Calculated values of c-axis Drude plasma energy and product of resistivity and mean free path across crystals of space group P-3m1

Using PBEsol as implemented in VASP, we computed the c-axis Drude plasma energy and product of resistivity and mean free path of 10 crystals of space group P-3m1. The table below summarizes these values. The mean atomic mass listed here is fixed by the formula and is therefore not an outcome of the calculations.

| crystal | c-axis Drude plasma energy (eV) | mean atomic mass (u) | resistivity × mean free path (×10⁻¹⁶ Ω m²) |
|---|---|---|---|
| IrRu | 7.024 | 146.6 | 5.170 |
| RuOs | 9.031 | 145.6 | 5.087 |
| RhRu | 6.516 | 102.0 | 4.962 |
| CoRu | 6.804 | 80.0 | 5.415 |
| LaAl2Ge2 | 2.083 | 67.6 | 17.790 |
| TiGe | 3.344 | 60.2 | 7.687 |
| TiV2Fe3 | 4.591 | 52.9 | 8.284 |
| Zr3CN2 | 7.206 | 52.3 | 8.661 |
| TiMoC2 | 3.627 | 42.0 | 11.334 |
| Al2Co | 6.430 | 37.6 | 8.712 |

Crystals with a higher mean atomic mass tend to have a smaller product of resistivity and mean free path. An exception is LaAl2Ge2: its mean atomic mass is higher than that of Zr3CN2 (67.6 u against 52.3 u), yet its product of resistivity and mean free path is larger (17.790 ×10⁻¹⁶ Ω m² against 8.661 ×10⁻¹⁶ Ω m²). The same kind of exception also appears for IrRu and RhRu, where the higher mean atomic mass belongs to IrRu (146.6 u against 102.0 u) and yet the product of resistivity and mean free path of IrRu is larger, at 5.170 ×10⁻¹⁶ Ω m² compared with 4.962 ×10⁻¹⁶ Ω m² for RhRu. Of all the entries, LaAl2Ge2 reaches the largest product of resistivity and mean free path, 17.790 ×10⁻¹⁶ Ω m², whereas RhRu shows the smallest, 4.962 ×10⁻¹⁶ Ω m².